# Calculated elastic constants C44 of crystals of three elements

For 16 crystals of three elements I calculated the elastic constants C44 with PBEsol, using VASP, and the following table sets out the results. Unlike the other values, the mean atomic mass follows from the chemical formula and not from the calculations.

```
crystal,structure,C44 (GPa),mean atomic mass (u)
CsKS,P4/nmm,6,68.02
NaAuTe,P6_3/mmc,6,115.85
Mg2HgTe3,P3m1,11,105.33
LuTeF,R-3m,17,107.19
In2AsP,R3m,25,83.88
YTlSe2,R-3m,31,112.81
NiRuGe2,P4/mmm,39,76.26
In4AsP3,I-42m,41,78.39
MgCO3,R-3c,56,16.86
TiTaCu,P4/nmm,82,97.45
TaNiSi4,R-3m,101,58.66
Co2AgMo,P4/mmm,101,80.42
YGaN2,P4/mmm,104,46.66
Si5SnC6,P3m1,131,27.60
ZrV3N4,Pm-3m,132,37.51
GaBN2,P-4m2,215,27.14
```

Of the crystals in the table, 3 contain nitrogen. Their mean elastic constant C44 is 150 GPa, against 50 GPa for the remaining ones. On the whole, crystals with a higher elastic constant C44 have a lower mean atomic mass, though the rule is not strict. Compare TiTaCu and CsKS. The elastic constant C44 is 82 GPa for TiTaCu and 6 GPa for CsKS, the mean atomic mass 97.45 u and 68.02 u. Here the crystal with the higher elastic constant C44 has the higher mean atomic mass, contrary to the trend. Here is another case that does not fit. Compared with MgCO3, YGaN2 has the higher elastic constant C44, 104 GPa against 56 GPa, and still its mean atomic mass is higher: 46.66 u as opposed to 16.86 u.